Data set on films that contain iron: surface energy and net spin moment per atom

This section reports the surface energy and net spin moment per atom of 14 films that contain iron. The values were calculated with the unnamed plane-wave code, using PBE.

| crystal | crystal structure | film | surface energy (J/m²) | net moment per atom (μB) |
|---|---|---|---|---|
| MnFeGe2(001) | P2_1 | 9.4 Å | 1.43 | 1.07 |
| FePd(10-10) | R-3m | 4.7 Å | 1.58 | 1.68 |
| FeCo(110) | CsCl type | 4.0 Å | 2.27 | 2.26 |
| FeMoAs2(100) | Pmn2_1 | 6.7 Å | 1.40 | 0.64 |
| Fe3Co2(0001) | R-3m | 12.3 Å | 2.60 | 2.29 |
| NaFeO2(11-20) | R-3m | 7.6 Å | 0.59 | 1.05 |
| FeSiO3(001) | C2/c | 7.5 Å | 1.26 | 0.80 |
| Fe4Ni(110) | I4/m | 9.0 Å | 2.61 | 2.35 |
| FeB(010) | Pnma | 5.9 Å | 3.10 | 0.70 |
| FeNiB2(100) | I-4m2 | 5.9 Å | 2.78 | 0.34 |
| Fe2CoNi(010) | Cm | 3.8 Å | 2.32 | 2.06 |
| Fe3Se4(010) | C2/m | 6.8 Å | 0.47 | 0.67 |
| TiFeB2(100) | Pmn2_1 | 7.5 Å | 3.05 | 0.22 |
| FeO(101) | P4_2/mmc | 7.4 Å | 0.51 | 1.49 |

For the crystals listed here, the surface energy and the net spin moment per atom appear to be unrelated. For the subset of 3 crystals that contain cobalt, the average net spin moment per atom amounts to 2.20 μB, whereas the other crystals average 1.00 μB. Of the crystals listed, Fe4Ni(110) has the largest net spin moment per atom, 2.35 μB, and TiFeB2(100) has the smallest net spin moment per atom, 0.22 μB.